**Crystals that contain oxygen: minimum optical phonon frequency, formation energy and maximum zone-centre phonon frequency without LO shift**

The table below lists the minimum optical phonon frequency, formation energy and maximum zone-centre phonon frequency without LO shift of 6 crystals that contain oxygen, all calculated with PBEsol in GPAW.

```
crystal           min. optical phonon at Γ (cm⁻¹)  formation energy (eV/atom)  max. phonon at Γ, no LO shift (cm⁻¹)
GeSnO3 (Amm2)                             -222.55                      -1.320                                   707
LaMgNO (P4/mmm)                           -233.06                      -1.774                                   484
WMoO6 (Fm-3m)                             -596.05                      -2.019                                  1023
CaTi2PbO6 (Pmm2)                            81.21                      -2.774                                   746
La2O3 (P-3m1)                              104.49                      -3.457                                   440
Lu2O3 (P-3m1)                              101.01                      -3.527                                   535
```

- The highest formation energy in the table is that of GeSnO3, at -1.320 eV/atom. At the other end stands Lu2O3, with -3.527 eV/atom.
- Here the formation energy and the minimum optical phonon frequency tend to move in opposite directions.
- A case that runs against it is GeSnO3, whose formation energy of -1.320 eV/atom exceeds the -2.019 eV/atom of WMoO6, while its minimum optical phonon frequency of -222.55 cm⁻¹ is higher than the value for WMoO6, -596.05 cm⁻¹.

The table reports imaginary phonon frequencies as negative numbers. When such a negative frequency appears, we conclude that the structure, as set up here, is not stable.